The table below lists the density, maximum zone-centre phonon frequency without LO shift, bulk modulus and shear modulus of 9 crystals that contain aluminium, all calculated with PET-OMAD-S in UPET.

| crystal | structure | density (g/cm³) | max. phonon at Γ, no LO shift (cm⁻¹) | bulk modulus (GPa) | shear modulus (GPa) |
|---|---|---|---|---|---|
| TiNbAl4 | Amm2 | 4.3 | 346 | 109.3 | 71.00 |
| Al4Sb3As | Amm2 | 4.1 | 349 | 53.2 | 30.09 |
| Al2Ga3SbAs4 | Imm2 | 4.8 | 367 | 60.0 | 34.58 |
| AlRh | NiAs type | 7.8 | 370 | 170.7 | 63.65 |
| Al3GaInAs5 | Imm2 | 4.5 | 374 | 63.7 | 32.65 |
| Al3In3Sb5P | Pm | 4.9 | 385 | 48.6 | 22.02 |
| Al2InAsN2 | Imm2 | 4.9 | 646 | 120.2 | 42.59 |
| Sc5AlN6 | C2/m | 4.3 | 680 | 205.2 | 159.82 |
| AlN | R3m | 3.2 | 836 | 194.7 | 115.61 |

The highest shear modulus in the table is that of Sc5AlN6, at 159.82 GPa. At the other end stands Al3In3Sb5P, with 22.02 GPa. If we order the crystals by shear modulus, the bulk modulus mostly increases along the list as well. Check TiNbAl4 and AlRh for yourself. TiNbAl4 has the higher shear modulus (71.00 GPa, against 63.65 GPa for AlRh), yet its bulk modulus (109.3 GPa) is lower than that of AlRh (170.7 GPa). Splitting the table helps: the 3 crystals that contain nitrogen average 106.01 GPa in shear modulus, while the others average 42.33 GPa.

Keep in mind that these calculations cannot show whether every crystal listed can actually be made, and some are known only on paper.